The table lists the band gap, volume per atom and effective hole mass of 7 crystals that contain arsenic. All values were calculated with PBEsol+U in VASP 6.6.1. Whether each of these crystals can be made is not shown by the calculations. Some are known only in theory.

| crystal | band gap (eV) | volume per atom (Å³) | hole mass (mₑ) |
|---|---|---|---|
| ZnSnAsP (I2_12_12_1) | 0.514 | 23.4 | 0.10 |
| ZnSiSbAs (I2_12_12_1) | 0.358 | 24.1 | 0.10 |
| MgZnSi2Sb2As2 (C2) | 0.388 | 25.3 | 0.15 |
| ZnSiAs2 (I-42d) | 1.051 | 21.1 | 0.17 |
| AlCuAsCl (R3m) | 1.411 | 21.3 | 0.29 |
| FeAsI (Pmn2_1) | 0.624 | 19.0 | 0.46 |
| MgAs2O6 (C2/m) | 2.251 | 12.4 | 3.03 |

Crystals with a larger effective hole mass mostly have a larger band gap as well. The tendency has exceptions. MgZnSi2Sb2As2 and ZnSnAsP do not fit the tendency. The effective hole mass is 0.15 mₑ for MgZnSi2Sb2As2 and 0.10 mₑ for ZnSnAsP. The band gap is 0.388 eV for MgZnSi2Sb2As2 and 0.514 eV for ZnSnAsP, so the band gap of MgZnSi2Sb2As2 is smaller. The mean band gap is 0.578 eV for the 4 crystals that contain zinc. It is 1.429 eV for the remaining ones.